We have now completed PBEsol calculations in GPAW 26.7.0 for 15 films that contain cobalt, and the table below gives the resulting maximum atomic spin moment and density of states near the Fermi level for each of them.

| crystal | crystal structure | film | max. spin moment of an atom (μB) | DOS within 0.2 eV of the Fermi level (states/eV per atom) |
|---|---|---|---|---|
| MnCoNiPt(110) | Pmm2 | 4.3 Å | 3.537 | 1.27 |
| Mn2CoPd(110) | P4/mmm | 4.1 Å | 3.477 | 1.15 |
| FeCoPd(110) | I4mm | 3.9 Å | 2.997 | 1.16 |
| FeCo2Pt(110) | Pmmm | 4.2 Å | 2.767 | 1.02 |
| CoO(001) | – | 12 Å, Co at the surface | 2.535 | 1.50 |
| FeCo8(100) | I4/mmm | 3.7 Å | 2.317 | 1.56 |
| Co2PtIr(100) | I-4m2 | 3.7 Å | 1.954 | 1.59 |
| CsCoCuS2(100) | I-4m2 | 5.7 Å | 1.942 | 0.55 |
| Co5Pt(001) | P2/m | 12.2 Å | 1.884 | 1.10 |
| CoNiCu(11-20) | P3m1 | 6.2 Å | 1.844 | 1.12 |
| CoNi3B2(110) | Fmm2 | 3.6 Å | 1.123 | 0.91 |
| FeCo3Si4(001) | – | 9 Å, Fe at the surface | 0.791 | 0.71 |
| V2MnCo(110) | P4/mmm | 6.1 Å | 0.732 | 0.88 |
| TiTaAl3Co(010) | Amm2 | 7.5 Å | 0.000 | 0.77 |
| Al2CoAg(110) | P4mm | 4.5 Å | 0.000 | 0.82 |

In most cases, the crystals whose maximum atomic spin moment is larger are also those whose density of states near the Fermi level is higher. The comparison between Mn2CoPd(110) and Co2PtIr(100) runs the other way. Although the maximum atomic spin moment of Mn2CoPd(110) is larger, at 3.477 μB against 1.954 μB, its density of states near the Fermi level is lower, at 1.15 states/eV per atom against 1.59 states/eV per atom.